Table of Debye temperature and volume per atom for crystals that contain bismuth

Entries: 16 crystals that contain bismuth. For each, Debye temperature and volume per atom as calculated with PET-OMat-S (UPET 0.3.1).

| crystal | elastic Debye temperature (K) | volume per atom (Å³) |
|---|---|---|
| HfCoBi (half-Heusler) | 286.75 | 19.83 |
| VAl2BiO6 (R3) | 529.45 | 10.62 |
| SrMg2Bi2 (P-3m1) | 195.96 | 32.89 |
| Pd4PtRuBi6 (R-3) | 169.29 | 22.87 |
| LaMnBiAs (I4/mmm) | 250.16 | 25.06 |
| IrBi3 (Im-3) | 193.30 | 29.61 |
| Ag2Bi2SeS3 (R-3m) | 167.36 | 23.32 |
| Ga5BiSb4 (Cm) | 229.18 | 30.73 |
| Fe12SnPbBi2 (P-6m2) | 279.60 | 15.09 |
| GeBiSbTe4 (C2/m) | 128.70 | 31.28 |
| Fe2RuBiO6 (R3) | 378.87 | 11.97 |
| Na2BiSbTe4 (C2/m) | 168.60 | 33.06 |
| AlRu2BiO6 (R3) | 351.51 | 11.62 |
| AlGaBi2 (R3m) | 185.41 | 33.77 |
| Ca4Bi2O (I4/mmm) | 257.34 | 27.03 |
| BiSb3Te3Se3 (Cm) | 155.93 | 33.43 |

Of all entries, AlGaBi2 has the largest volume per atom and VAl2BiO6 the smallest (33.77 Å³ and 10.62 Å³). Where the Debye temperature is higher, the volume per atom is mostly smaller. SrMg2Bi2 vs Ag2Bi2SeS3: the Debye temperature of SrMg2Bi2 is higher (195.96 K vs 167.36 K), its volume per atom larger (32.89 Å³ vs 23.32 Å³). Contrary to the trend. Mean volume per atom: 15.31 Å³ for the 4 crystals that contain oxygen, 27.58 Å³ for the others. Debye temperature is almost the same for Pd4PtRuBi6 and Na2BiSbTe4, 169.29 K and 168.60 K. Volume per atom differs clearly: 22.87 Å³ and 33.06 Å³.